# Calculated formation energy, bulk modulus and shear modulus of crystals of space group Cmc2_1 that contain germanium

Below are 6 crystals of space group Cmc2_1 that contain germanium with their formation energy, bulk modulus and shear modulus, each calculated with PET-OMat-S using UPET.

| crystal | formation energy (eV/atom) | bulk modulus (GPa) | shear modulus (GPa) |
|---|---|---|---|
| Pd3PtSi2Ge2 | -0.50 | 138 | 51 |
| Pd4Si3Ge | -0.50 | 135 | 48 |
| Pd3PtGe4 | -0.46 | 127 | 45 |
| Si2Ge3Sn | 0.04 | 62 | 43 |
| Cu2GeSe2S | -0.25 | 63 | 27 |
| Ag2GeTe3 | -0.09 | 39 | 12 |

A similar bulk modulus does not mean a similar formation energy. For Si2Ge3Sn and Cu2GeSe2S the bulk modulus is 62 GPa and 63 GPa, but the formation energy is 0.04 eV/atom and -0.25 eV/atom. Crystals with a higher bulk modulus mostly have a lower formation energy, though the trend is not strict. One exception is Si2Ge3Sn, with a bulk modulus of 62 GPa and a formation energy of 0.04 eV/atom, compared with Ag2GeTe3, with a bulk modulus of 39 GPa and a formation energy of -0.09 eV/atom. Its bulk modulus is higher, but its formation energy is higher.